We run UPET with PET-OMAD-S on 8 point defects in crystals that contain copper and report their calculated substitution energy, change in volume per atom and distance to the site's neighbours in the table.

\begin{tabular}{lrrrrr}
\hline
crystal & crystal structure & defect & substitution energy (eV) & change in volume (\%) & mean distance to neighbours (Å) \\
\hline
Cu3BiSe4 & I-42m & Zr-doped, cell of 32 atoms & -2.4 & -1.1 & 2.5596 \\
ZnCu2GeTe4 & I-4 & Ga-doped, cell of 40 atoms & -0.7 & -0.3 & 2.6349 \\
ZnCu2SiTe4 & I-42m & S-doped, cell of 32 atoms & -0.6 & -2.4 & 2.2919 \\
KCu4As2 & R-3m & Si-doped, cell of 28 atoms & 0.5 & -0.3 & 2.4328 \\
InCoCuSb & Pmn2\_1 & Hg-doped, cell of 32 atoms & 0.6 & 0.0 & 2.6355 \\
Cu3AsS4 & Pmn2\_1 & P-doped, cell of 32 atoms & 0.7 & 0.1 & 2.2341 \\
ZnCu2GeS4 & I-4 & In-doped, cell of 32 atoms & 1.0 & 2.0 & 2.4756 \\
ScGaCu2O4 & P-3m1 & Zn-doped, cell of 32 atoms & 1.4 & 0.9 & 2.1144 \\
\hline
\end{tabular}

Crystals with a higher substitution energy mostly have a larger change in volume per atom as well. One exception involves S-doped ZnCu2SiTe4 and Zr-doped Cu3BiSe4. The substitution energy of S-doped ZnCu2SiTe4 is higher (−0.6 eV against −2.4 eV), but its change in volume per atom is smaller (−2.4 % against −1.1 %). The substitution energy ranges from −2.4 eV for Zr-doped Cu3BiSe4 to 1.4 eV for Zn-doped ScGaCu2O4. The energies given are for neutral defects and for exchange of atoms with the pure elements.